# Results for nickel-doped crystals: density of states near the Fermi level and substitution energy

We ran PBE calculations in GPAW 26.7.0 for 19 nickel-doped crystals, and the table gives their density of states near the Fermi level and substitution energy.

| crystal | crystal structure | defect | DOS within 0.4 eV of the Fermi level (states/eV per atom) | substitution energy (eV) |
|---|---|---|---|---|
| CoSi2 | fluorite | Ni-doped, cell of 24 atoms | 0.32 | 0.023 |
| MgCu2 | cubic Laves | Ni-doped, cell of 24 atoms | 0.39 | −0.069 |
| WSi2 | I4/mmm | Ni-doped, cell of 27 atoms | 0.33 | 1.222 |
| CaBe2Ge2 | P4/nmm | Ni-doped, cell of 30 atoms | 0.23 | −0.475 |
| MgAl2 | Cmcm | Ni-doped, cell of 36 atoms | 0.42 | −0.728 |
| Al4RhIr | I4/mmm | Ni-doped, cell of 24 atoms | 0.38 | 0.939 |
| TiAlGa | I-4m2 | Ni-doped, cell of 24 atoms | 0.46 | −0.254 |
| Be2Cu | cubic Laves | Ni-doped, cell of 24 atoms | 0.19 | −0.682 |
| Al4CuIr | I422 | Ni-doped, cell of 24 atoms | 0.40 | 0.637 |
| LiPt7 | Fm-3m | Ni-doped, cell of 32 atoms | 1.05 | 0.202 |
| W3MoSi8 | Pmmm | Ni-doped, cell of 24 atoms | 0.36 | 1.352 |
| CuS2 | Pa-3 | Ni-doped, cell of 24 atoms | 0.48 | −0.599 |
| MnB2 | P6/mmm | Ni-doped, cell of 24 atoms | 0.35 | 1.601 |
| Au | fcc | Ni-doped, cell of 27 atoms | 0.34 | 0.291 |
| YGa5Co | P4/mmm | Ni-doped, cell of 28 atoms | 0.37 | −0.030 |
| Li3Au | Fm-3m | Ni-doped, cell of 32 atoms | 0.35 | 2.009 |
| Al3Rh | P4/mmm | Ni-doped, cell of 32 atoms | 0.41 | 0.663 |
| CuAu | P4/mmm | Ni-doped, cell of 32 atoms | 0.35 | 0.270 |
| Al5CuW2 | Cmmm | Ni-doped, +1.6% biaxial strain in the (110) plane, cell of 32 atoms | 0.29 | 0.018 |

Sorting the crystals by substitution energy leaves the densities of states near the Fermi level without a clear trend. The highest density of states near the Fermi level in the table belongs to Ni-doped LiPt7, at 1.05 states/eV per atom. At the other end is Ni-doped Be2Cu, with 0.19 states/eV per atom.